GPAW was used with WC to calculate the formation energy, volume per atom, minimum direct gap and density of the 15 crystals that contain nitrogen tabulated below.

| crystal | structure | formation energy (eV/atom) | volume per atom (Å³) | minimum direct gap (eV) | density (g/cm³) |
|---|---|---|---|---|---|
| BNO4 | I-4 | −0.819 | 8.04 | 6.61 | 3.06 |
| AlSiCN | P3m1 | −0.828 | 10.47 | 4.10 | 3.21 |
| ZrSi5N8 | F-43m | −1.006 | 9.23 | 3.42 | 4.42 |
| GaBN2 | R3m | −0.475 | 8.83 | 3.00 | 5.10 |
| ScAlN2 | R-3m | −1.637 | 9.75 | 2.53 | 4.25 |
| Si5PbN8 | F-43m | −0.636 | 9.38 | 2.42 | 5.81 |
| Si5CN8 | F-43m | −0.626 | 7.80 | 1.96 | 4.02 |
| GaN | wurtzite | −0.514 | 11.83 | 1.72 | 5.88 |
| InSiCN | P3m1 | −0.090 | 12.54 | 1.55 | 5.59 |
| Cu2CN2 | I4/mmm | 0.396 | 12.01 | 1.27 | 4.62 |
| InAlN2 | P3m1 | −0.620 | 12.90 | 0.93 | 5.47 |
| YGa2N3 | Immm | −0.639 | 11.25 | 0.85 | 6.65 |
| Zr3N4 | Fd-3m | −1.641 | 13.32 | 0.67 | 5.87 |
| Sn3N4 | Fd-3m | 0.078 | 13.14 | 0.51 | 7.44 |
| GaInN2 | P3m1 | −0.192 | 13.57 | 0.26 | 6.50 |

The largest minimum direct gap in the table belongs to BNO4 (6.61 eV), and the smallest to GaInN2 (0.26 eV). Sorting the table by volume per atom shows that the minimum direct gap is mostly smaller where the volume per atom is larger, though not in every case. One counter-example is AlSiCN, whose volume per atom of 10.47 Å³ is larger than the 7.80 Å³ of Si5CN8. Even so, its minimum direct gap is larger, at 4.10 eV compared with 1.96 eV.